## Computed mean nearest-neighbour distance and minimum direct gap for films with (11-20) faces

The table below lists 13 films with (11-20) faces with their mean nearest-neighbour distance and minimum direct gap, all calculated with r2SCAN+D3(BJ)-ATM in the unnamed code.

```
crystal           crystal structure    film  mean nearest-neighbour distance (Å)  minimum direct gap (eV)
ScInN2(11-20)                  P3m1   5.3 Å                                2.052                     1.43
BP(11-20)                      R-3m   9.7 Å                                1.819                     0.98
KBrO3(11-20)                    R3m   8.9 Å                                1.887                     4.73
Li2TaNbO6(11-20)                R-3  10.3 Å                                1.883                     3.69
ZnAlPS(11-20)                   R3m   5.7 Å                                2.277                     1.50
LaYO3(11-20)                  P-3m1   5.6 Å                                2.235                     2.99
AlInSbAs(11-20)                P3m1  19.7 Å                                2.542                     0.86
GaIn4P5(11-20)                  R3m   4.1 Å                                2.427                     2.32
MgZnO2(11-20)                  R-3m   7.5 Å                                2.034                     1.32
In4CdSb4S(11-20)                R3m   4.5 Å                                2.684                     1.68
AlGaCu2O4(11-20)              P-3m1   5.9 Å                                1.823                     1.32
GaInF6(11-20)                   R-3  12.9 Å                                1.888                     4.13
Ca2NCl(11-20)                  R-3m   5.4 Å                                2.417                     1.02
```

Sorting by minimum direct gap does not put the mean nearest-neighbour distance in any recognizable order. The mean nearest-neighbour distance ranges from 1.819 Å for BP(11-20) up to 2.684 Å for In4CdSb4S(11-20).